# Computed longitudinal speed of sound and estimated Vickers hardness for crystals that contain antimony

Below are LDA values of longitudinal speed of sound and estimated Vickers hardness for 8 crystals that contain antimony, all calculated with Quantum ESPRESSO 7.5.

```json
[
  {"crystal": "B6Sb5P", "structure": "P3m1", "longitudinal speed of sound (km/s)": 6.4, "estimated Vickers hardness (GPa)": 14.3},
  {"crystal": "BSb", "structure": "zinc blende", "longitudinal speed of sound (km/s)": 6.1, "estimated Vickers hardness (GPa)": 13.6},
  {"crystal": "AlB2SbP2", "structure": "P3m1", "longitudinal speed of sound (km/s)": 7.4, "estimated Vickers hardness (GPa)": 11.8},
  {"crystal": "Al4SbAs3", "structure": "P-43m", "longitudinal speed of sound (km/s)": 5.5, "estimated Vickers hardness (GPa)": 5.7},
  {"crystal": "GaSb", "structure": "zinc blende", "longitudinal speed of sound (km/s)": 4.2, "estimated Vickers hardness (GPa)": 5.0},
  {"crystal": "Al4Sb3As", "structure": "P-43m", "longitudinal speed of sound (km/s)": 4.9, "estimated Vickers hardness (GPa)": 4.9},
  {"crystal": "Al4Sb3As", "structure": "P3m1", "longitudinal speed of sound (km/s)": 4.9, "estimated Vickers hardness (GPa)": 4.7},
  {"crystal": "AlSb", "structure": "zinc blende", "longitudinal speed of sound (km/s)": 4.7, "estimated Vickers hardness (GPa)": 4.6}
]
```

The longitudinal speed of sound is usually higher where the estimated Vickers hardness is higher. The trend does not hold for GaSb and Al4Sb3As (P3m1), among others: GaSb has the higher estimated Vickers hardness of the two (5.0 GPa against 4.7 GPa) but a lower longitudinal speed of sound (4.2 km/s against 4.9 km/s). The longitudinal speed of sound decreases steadily down the group: BSb 6.1 km/s, AlSb 4.7 km/s, GaSb 4.2 km/s. The longitudinal speed of sound is highest for AlB2SbP2, at 7.4 km/s, and lowest for GaSb, at 4.2 km/s. A mean longitudinal speed of sound of 6.6 km/s holds for the 3 crystals that contain boron, compared with 4.8 km/s for the remaining ones.